Point defects in crystals that contain aluminium: maximum gap near the Fermi level and change in volume per atom

I calculated the maximum gap near the Fermi level and change in volume per atom of 14 point defects in crystals that contain aluminium with PBEsol, running GPAW, and set out the values in the table below.

| crystal | crystal structure | defect | max. gap near the Fermi level (eV) | change in volume (%) |
|---|---|---|---|---|
| Cs2NaAlCl6 | Fm-3m | Li-doped, cell of 40 atoms | 4.043 | -1.597 |
| AlBN2 | Pmc2_1 | Ge-doped, cell of 32 atoms | 1.929 | 4.293 |
| AlAs | wurtzite | Se-doped, cell of 36 atoms | 1.450 | 0.159 |
| Al2InP3 | I-4m2 | Ge-doped, cell of 30 atoms | 1.420 | -1.355 |
| Al2CS | R3m | Sb-doped, cell of 28 atoms | 0.986 | 3.349 |
| Na3AlP2 | Ibam | Si-doped, cell of 24 atoms | 0.881 | 1.180 |
| GaAlAs2 | Cm | Ge-doped, cell of 24 atoms | 0.591 | 0.352 |
| AlInTeC | R3m | 14.3% As | 0.574 | -2.310 |
| AlGaAg2Se4 | I-4 | Zn-doped, cell of 32 atoms | 0.570 | -0.186 |
| Al2Ga2SbAs3 | P-4m2 | Se-doped, cell of 32 atoms | 0.562 | -0.610 |
| Al4GaSb2As3 | Imm2 | Si-doped, cell of 30 atoms | 0.537 | 0.010 |
| Al2BAs3 | P3m1 | Te-doped, cell of 24 atoms | 0.405 | 2.082 |
| AlGa4As5 | I-4 | Pb-doped, cell of 40 atoms | 0.322 | 2.483 |
| AlInAs2 | R3m | Se-doped, cell of 32 atoms | 0.268 | 0.860 |

The change in volume per atom ranges from -2.310 % for AlInTeC with 14.3% As to 4.293 % for Ge-doped AlBN2. I can see no clear relation between maximum gap near the Fermi level and change in volume per atom in this table. The mean change in volume per atom is -0.935 % for the 3 crystals that contain indium and 1.047 % for all the others.